Using VASP 6.6.1 at the TASK level, we obtain the band gap and effective hole mass for 11 crystals that contain gallium. The table below summarizes them. All structures enter these calculations after a prior relaxation with PBEsol.

\begin{tabular}{lrrr}
\hline
crystal & structure & band gap (eV) & hole mass (mₑ) \\
\hline
GaAgHg2Te4 & I-4 & 0.38 & 0.1 \\
AlGa3In2Sb3As3 & P1 & 0.62 & 0.1 \\
Al2Ga3InSb3As3 & P1 & 0.76 & 0.2 \\
GaInHgTe4 & I-4 & 1.50 & 0.2 \\
MnGaInTe4 & I-4 & 1.13 & 0.3 \\
GaInCdTe4 & I-4 & 1.86 & 0.3 \\
LiGaHg2Te4 & I-4 & 1.35 & 0.3 \\
MgGaInTe4 & I-4 & 1.97 & 0.3 \\
CaGaInTe4 & I-4 & 1.51 & 0.5 \\
GaCuS2 & I-42d & 1.93 & 0.6 \\
AgGaS2 & I-42d & 2.30 & 0.6 \\
\hline
\end{tabular}

As a rule, though not without exception, the crystals with the larger effective hole mass also show the larger band gap. One exception concerns CaGaInTe4 and MgGaInTe4: CaGaInTe4 has the larger effective hole mass, 0.5 mₑ compared with 0.3 mₑ, but its band gap, 1.51 eV, is smaller than the 1.97 eV of MgGaInTe4. A comparison of MnGaInTe4 with GaInHgTe4 gives one more exception. The effective hole mass is larger for MnGaInTe4 (0.3 mₑ) than for GaInHgTe4 (0.2 mₑ), but the band gap is smaller for MnGaInTe4 (1.13 eV) than for GaInHgTe4 (1.50 eV). For the band gap, AgGaS2 marks the upper end of the table at 2.30 eV, and GaAgHg2Te4 marks the lower end at 0.38 eV.